This table holds calculated mean nearest-neighbour distance and density for 7 crystals of space group P3m1 that contain tin. The calculations used r2SCAN and were run in VASP 6.6.1. The mean atomic mass column is derived from the formulas, not from the calculations. I note that some of these crystals exist only on paper, and the calculations do not tell whether they can be made.

```json
[
  {"crystal": "Y2Au2GeSn", "mean nearest-neighbour distance (Å)": 2.8129, "density (g/cm³)": 9.501, "mean atomic mass (u)": 127},
  {"crystal": "ZrHfSnSe6", "mean nearest-neighbour distance (Å)": 2.7656, "density (g/cm³)": 6.335, "mean atomic mass (u)": 96},
  {"crystal": "ZrHfSnS6", "mean nearest-neighbour distance (Å)": 2.6455, "density (g/cm³)": 4.992, "mean atomic mass (u)": 65},
  {"crystal": "Pd3Pt2Ge2Sn3", "mean nearest-neighbour distance (Å)": 2.6080, "density (g/cm³)": 9.986, "mean atomic mass (u)": 121},
  {"crystal": "Ge11Sn5", "mean nearest-neighbour distance (Å)": 2.5270, "density (g/cm³)": 5.442, "mean atomic mass (u)": 87},
  {"crystal": "Si2GeSn", "mean nearest-neighbour distance (Å)": 2.4541, "density (g/cm³)": 4.269, "mean atomic mass (u)": 62},
  {"crystal": "ZrHfSnO6", "mean nearest-neighbour distance (Å)": 2.1848, "density (g/cm³)": 8.229, "mean atomic mass (u)": 54}
]
```

The mean nearest-neighbour distance is largest for Y2Au2GeSn (2.8129 Å) and smallest for ZrHfSnO6 (2.1848 Å). Crystals with a higher mean atomic mass mostly have a larger mean nearest-neighbour distance as well. The tendency does not hold for Pd3Pt2Ge2Sn3 and ZrHfSnSe6. With 121 u against 96 u, Pd3Pt2Ge2Sn3 has the higher mean atomic mass, but its mean nearest-neighbour distance, 2.6080 Å, is smaller than that of ZrHfSnSe6, 2.7656 Å.